## Crystals of space group P3m1 that contain ruthenium: lattice parameter a and density

For 9 crystals of space group P3m1 that contain ruthenium, the table gives lattice parameter a and density as calculated with r2SCAN in VASP 6.6.1.

\begin{tabular}{lrr}
\hline
crystal & a (Å) & density (g/cm³) \\
\hline
IrRu3 & 2.71 & 15.0 \\
NiPtRu2 & 2.71 & 14.1 \\
AgPtRu2 & 2.75 & 14.1 \\
Ru3Mo & 2.73 & 11.8 \\
RuWC2 & 3.19 & 10.4 \\
CoRuMo2 & 2.73 & 10.3 \\
Ru2SiGe & 4.18 & 9.6 \\
Ni5Ru3Si2Ge2 & 4.00 & 9.2 \\
Al4Ni2Ru2Mo & 3.95 & 6.2 \\
\hline
\end{tabular}

In most cases, the density is lower where the lattice parameter a is larger. Ru2SiGe runs against this: its lattice parameter a is larger than that of Al4Ni2Ru2Mo (4.18 Å against 3.95 Å), yet its density, 9.6 g/cm³, is higher than the 6.2 g/cm³ of Al4Ni2Ru2Mo.